### Survey of crystals of space group Pm that contain selenium: volume per atom, lattice parameter b and density

This table gives calculated volume per atom, lattice parameter b and density for 9 crystals of space group Pm that contain selenium. The method is PET-OMAD-S+D3(BJ), and the program is UPET.

| crystal | volume per atom (Å³) | b (Å) | density (g/cm³) |
|---|---|---|---|
| Mo4Se3S5 | 17.3 | 3.153 | 6.264 |
| WMo3Se4S4 | 17.6 | 3.169 | 7.200 |
| Mo4Se5S3 | 17.9 | 3.184 | 6.780 |
| W2Mo2TeSe7 | 19.3 | 3.258 | 8.891 |
| MoTeSe | 21.0 | 3.333 | 7.974 |
| BiSb6AsSe12 | 24.6 | 3.930 | 6.617 |
| Bi4SeS5 | 24.5 | 3.968 | 7.290 |
| MgZn2CdSe4 | 23.9 | 4.059 | 5.069 |
| Cd8Se7S | 26.8 | 4.228 | 5.741 |

Cd8Se7S has the largest lattice parameter b in the table, 4.228 Å, and Mo4Se3S5 has the smallest, at 3.153 Å. The volume per atom and the lattice parameter b tend to rise together: a larger volume per atom usually comes with a larger lattice parameter b. The tendency does not hold for BiSb6AsSe12 and MgZn2CdSe4. The volume per atom of BiSb6AsSe12 is larger (24.6 Å³ against 23.9 Å³), but its lattice parameter b is smaller (3.930 Å against 4.059 Å). For the lattice parameter b, the mean is 3.219 Å over the 5 crystals that contain molybdenum and 4.046 Å over all others.